## Table of maximum shift of a host atom, gap between filled and empty levels and outward shift of the neighbours: point defects in crystals that contain aluminium

I used VASP with PBEsol to calculate the maximum shift of a host atom, gap between filled and empty levels and outward shift of the neighbours of the 10 point defects in crystals that contain aluminium in this table.

| crystal | crystal structure | defect | max. shift of a host atom (Å) | gap between filled and empty levels (eV) | mean outward shift of neighbours (Å) |
|---|---|---|---|---|---|
| LaAlO3 | R-3c | La-on-Al antisite, cell of 40 atoms | 0.4 | 4.286 | 0.26 |
| AlGa2InO6 | R3 | Ga-on-In antisite, cell of 40 atoms | 0.2 | 2.574 | −0.11 |
| ScAl2InN4 | P2/m | Sc-on-Al antisite (site 1 of 2), cell of 32 atoms | 0.1 | 1.648 | 0.08 |
| AlIn2N3 | P3m1 | Al-on-In antisite (site 1 of 2), cell of 24 atoms | 0.2 | 0.474 | −0.19 |
| AlGaInSb3 | Cm | Ga-on-In antisite (site 2 of 2), cell of 24 atoms | 0.1 | 0.068 | −0.12 |
| AlGaAg2Te4 | I-4 | Al vacancy, cell of 31 atoms | 0.2 | 0.000 | −0.24 |
| Al3InSb4 | Amm2 | In vacancy, cell of 31 atoms | 0.5 | 0.000 | −0.44 |
| GaAlSb2 | P-4m2 | Al vacancy, cell of 31 atoms | 0.4 | 0.000 | −0.35 |
| Al2Ga3InSb6 | P3m1 | Sb vacancy (site 5 of 6), cell of 35 atoms | 1.0 | 0.000 | −0.61 |
| Sc3AlN4 | P2/m | N vacancy (site 6 of 6), cell of 31 atoms | 0.1 | 0.000 | 0.06 |

- Sorting by outward shift of the neighbours roughly sorts by gap between filled and empty levels too, since larger outward shifts of the neighbours tend to come with larger gaps between filled and empty levels.
- I note the N vacancy in Sc3AlN4 against the Al-on-In antisite in AlIn2N3 as an exception: the outward shift of the neighbours is 0.06 Å vs. −0.19 Å, so the outward shift of the neighbours of the N vacancy in Sc3AlN4 is larger, while its gap between filled and empty levels, 0.000 eV, is smaller than the 0.474 eV I get for the Al-on-In antisite in AlIn2N3.
- Taking only the 4 crystals that contain antimony, I get a mean gap between filled and empty levels of 0.017 eV, against 1.497 eV for all other entries.